Calculated change in volume per atom and distance to the site's neighbours of boron-doped crystals that contain oxygen

The values in the table are the change in volume per atom and distance to the site's neighbours of 10 boron-doped crystals that contain oxygen, each calculated with MACE-MPA-0 in MACE 0.3.16.

\begin{tabular}{lrrrr}
\hline
crystal & crystal structure & defect & change in volume (\%) & mean distance to neighbours (Å) \\
\hline
Mg6SnPbO2 & Fm-3m & B-doped, cell of 30 atoms & 4.296 & 2.283 \\
TiSi2SnO8 & Immm & B-doped, cell of 36 atoms & 2.436 & 1.932 \\
KNb4O5F & P4/mmm & B-doped, cell of 33 atoms & 1.451 & 2.141 \\
GeO2 & Pbcn & B-doped, cell of 24 atoms & -0.882 & 1.875 \\
In2Si2O7 & C2/m & B-doped, cell of 44 atoms & -1.766 & 1.504 \\
BeO & P4\_2/mnm & B-doped, cell of 32 atoms & -2.694 & 1.503 \\
ScGaSiGeO7 & P1 & B-doped, cell of 44 atoms & -3.123 & 1.502 \\
Si2N2O & Cmc2\_1 & B-doped, cell of 30 atoms & -3.373 & 1.566 \\
InGaZnO4 & R3m & B-doped, cell of 28 atoms & -3.723 & 1.538 \\
HfSiO4 & P2\_1 & B-doped, cell of 24 atoms & -5.530 & 1.477 \\
\hline
\end{tabular}

Among these crystals, B-doped Mg6SnPbO2 had the largest change in volume per atom, at 4.296 %, and B-doped HfSiO4 the smallest, at -5.530 %. Crystals with a larger change in volume per atom mostly had a larger distance to the site's neighbours as well. A counterexample came from B-doped In2Si2O7 and B-doped Si2N2O: with -1.766 % the change in volume per atom of B-doped In2Si2O7 was larger than the -3.373 % of B-doped Si2N2O, but its distance to the site's neighbours of 1.504 Å was smaller than 1.566 Å.